## Defect formation energy and maximum shift of a host atom of point defects in crystals that contain titanium

Here we look at 10 point defects in crystals that contain titanium. For each one, MACE-MPA-0 calculations in MACE 0.3.16 gave the defect formation energy and maximum shift of a host atom shown in the table.

```
crystal	crystal structure	defect	defect formation energy (eV)	max. shift of a host atom (Å)
TiO2	P4_2/mnm	H interstitial, cell of 25 atoms	-0.24	0.25
TiC	zinc blende	C vacancy, cell of 31 atoms	0.15	0.14
TiAlO3	R3c	Ti vacancy, cell of 39 atoms	0.08	0.19
TiAlCu6	Pmm2	Al-on-Ti antisite, cell of 32 atoms	-0.57	0.05
TiAlGa	I4_1md	Ti vacancy (next to 6 Al, 4 Ga and 2 Ti), cell of 23 atoms	1.75	0.10
TiOsP	P-62m	Ti vacancy, cell of 26 atoms	2.81	0.33
HfTi3O8	C222	O vacancy (site 2 of 3), cell of 35 atoms	4.88	0.26
ZrTi3O8	P2	Ti vacancy (site 1 of 3), cell of 23 atoms	14.70	0.38
TiP	P6_3/mmc	H interstitial, cell of 33 atoms	0.67	0.21
Ti3GeO8	Cm	O vacancy (site 4 of 8), cell of 35 atoms	3.93	0.41
```

In most cases a crystal with a higher defect formation energy than another also has a larger maximum shift of a host atom. Not every pair follows this. For the Ti vacancy in TiAlGa and the H interstitial in TiO2 the defect formation energy is 1.75 eV and -0.24 eV, and the maximum shift of a host atom is 0.10 Å and 0.25 Å, so the Ti vacancy in TiAlGa has the higher defect formation energy but the smaller maximum shift of a host atom. The Ti vacancy in ZrTi3O8 has the highest defect formation energy, 14.70 eV, and the Al-on-Ti antisite in TiAlCu6 the lowest, -0.57 eV. The defects are neutral, and their energies are for atoms exchanged with the pure elements.